### Densities of states near the Fermi level of crystals of space group I4/mmm that contain nitrogen, calculated

We calculated densities of states near the Fermi level for 6 crystals of space group I4/mmm that contain nitrogen. The runs used rev-vdW-DF2 in CP2K. Results are in the table. The mean atomic mass is not a calculated result. It follows from the formula.

\begin{tabular}{lrr}
\hline
crystal & mean atomic mass (u) & DOS within 0.2 eV of the Fermi level (states/eV per atom) \\
\hline
MgN2 & 17 & 0.55 \\
Zr4CN2 & 58 & 0.52 \\
SrN2 & 39 & 0.52 \\
CaN2 & 23 & 0.45 \\
WN & 99 & 0.40 \\
Zr2HfN3 & 67 & 0.30 \\
\hline
\end{tabular}

The density of states near the Fermi level of MgN2 is the highest in the set (0.55 states/eV per atom). The density of states near the Fermi level of Zr2HfN3 is the lowest (0.30 states/eV per atom). The trend is negative. Crystals whose mean atomic mass is higher usually show a lower density of states near the Fermi level. An exception: Zr4CN2 has a higher mean atomic mass than CaN2 (58 u, 23 u), but a higher density of states near the Fermi level (0.52 states/eV per atom, 0.45 states/eV per atom). The density of states near the Fermi level neither rises nor falls all the way down the group: MgN2 0.55 states/eV per atom, CaN2 0.45 states/eV per atom, SrN2 0.52 states/eV per atom.